**Maximum zone-centre phonon frequency without LO shift and shear modulus in a set of crystals of space group P3m1**

For 13 crystals of space group P3m1, the maximum zone-centre phonon frequency without LO shift and shear modulus were obtained from PBE+D3(BJ) calculations carried out with VASP 6.6.1, and the results are collected in the following table.

<table>
<tr><th>crystal</th><th>max. phonon at Γ, no LO shift (cm⁻¹)</th><th>shear modulus (GPa)</th></tr>
<tr><td>Sn2I3Br</td><td>153</td><td>7.0</td></tr>
<tr><td>GaIn3TeSe3</td><td>247</td><td>14.3</td></tr>
<tr><td>Pt2TeSe2S</td><td>278</td><td>43.5</td></tr>
<tr><td>Ga4Te3S</td><td>290</td><td>17.6</td></tr>
<tr><td>Ga4Te2SeS</td><td>295</td><td>17.8</td></tr>
<tr><td>Hf2Se3S</td><td>303</td><td>27.3</td></tr>
<tr><td>Ga3InSe2S2</td><td>317</td><td>18.9</td></tr>
<tr><td>Mg2IBr3</td><td>322</td><td>11.8</td></tr>
<tr><td>MgHgS2</td><td>335</td><td>15.2</td></tr>
<tr><td>Ga3InS4</td><td>343</td><td>20.8</td></tr>
<tr><td>PtSnS4</td><td>353</td><td>26.9</td></tr>
<tr><td>TiSnS4</td><td>372</td><td>23.0</td></tr>
<tr><td>Zn2IN</td><td>581</td><td>14.6</td></tr>
</table>

Knowing the shear modulus of a crystal in the table gives little indication of its maximum zone-centre phonon frequency without LO shift.